# Formation energy and band gap for a set of crystals of space group I-42m that contain tin

The table lists the formation energy and band gap of 8 crystals of space group I-42m that contain tin, calculated with PBE in SIESTA. The mean atomic masses listed are formula-based values, not calculation results.

| crystal | formation energy (eV/atom) | band gap (eV) | mean atomic mass (u) |
|---|---|---|---|
| La4Mn2FeCoSn4 | −0.340 | 0.000 | 105 |
| Cu2ZnSnS4 | −0.509 | 0.000 | 55 |
| TaGeSn2O8 | −1.836 | 0.000 | 52 |
| MnCu2SnS4 | −0.464 | 0.000 | 54 |
| ZnAg2SnS4 | −0.364 | 0.224 | 66 |
| KLaSn2O6 | −2.145 | 1.073 | 51 |
| BaZr2SnO6 | −2.998 | 2.719 | 53 |
| Zr3SnO8 | −2.975 | 3.623 | 43 |

Mean band gap: 1.854 eV for the 4 crystals that contain oxygen, 0.056 eV for the rest. In most cases the formation energy is lower where the band gap is larger. For ZnAg2SnS4 and TaGeSn2O8 the trend does not hold: ZnAg2SnS4 has the larger band gap (0.224 eV, 0.000 eV for TaGeSn2O8), and its formation energy of −0.364 eV/atom is higher than the −1.836 eV/atom of TaGeSn2O8.